**Calculated volumes per atom, crystals of the CsCl type**

Runs in GPAW 26.7.0 with WC gave the volumes per atom of the 11 crystals of the CsCl type listed in the table. The mean atomic mass in the table was not calculated in these runs. It follows from the formula.

| crystal | mean atomic mass (u) | volume per atom (Å³) |
|---|---|---|
| AgCl | 72 | 18.54 |
| AgF | 63 | 12.87 |
| InF | 67 | 17.26 |
| LuAu | 186 | 21.11 |
| TiCo | 53 | 12.79 |
| GaCo | 64 | 11.68 |
| TiMo | 72 | 15.34 |
| TaNb | 137 | 17.67 |
| NbAg | 100 | 17.44 |
| YCu | 76 | 20.12 |
| LiAu | 102 | 14.70 |

Crystals with a larger volume per atom mostly had a higher mean atomic mass as well. AgCl and LiAu were one exception. Although AgCl had the larger volume per atom (18.54 Å³, against 14.70 Å³ for LiAu), its mean atomic mass of 72 u was lower than the 102 u of LiAu. The comparison of YCu with TaNb likewise gave an exception. With 20.12 Å³, YCu had the larger volume per atom (17.67 Å³ for TaNb), but its mean atomic mass (76 u) was lower than that of TaNb (137 u). LuAu came out with the largest volume per atom (21.11 Å³), while GaCo had the smallest volume per atom (11.68 Å³).